The table contains 13 crystals of two elements together with their band gap and bulk modulus, which were calculated with PBE0 in the unnamed plane-wave code.

| crystal | band gap (eV) | bulk modulus (GPa) |
|---|---|---|
| Li2O (antifluorite) | 7.39 | 88 |
| HfO2 (fluorite) | 6.16 | 272 |
| Li2S (antifluorite) | 5.03 | 43 |
| Li2Se (antifluorite) | 4.48 | 36 |
| Na2O (antifluorite) | 4.18 | 52 |
| Li2Te (antifluorite) | 3.84 | 28 |
| HgF2 (fluorite) | 3.63 | 101 |
| K2Te (antifluorite) | 3.58 | 14 |
| Na2Te (antifluorite) | 3.48 | 20 |
| ZnTe (zinc blende) | 2.76 | 48 |
| Be2C (antifluorite) | 2.60 | 213 |
| LaN (rock salt) | 1.46 | 136 |
| InN (zinc blende) | 1.06 | 145 |

I looked for a link between bulk modulus and band gap but found none that was clear in these data. The 3 crystals that contain oxygen had a mean band gap of 5.91 eV, while the mean for the remaining crystals was 3.19 eV.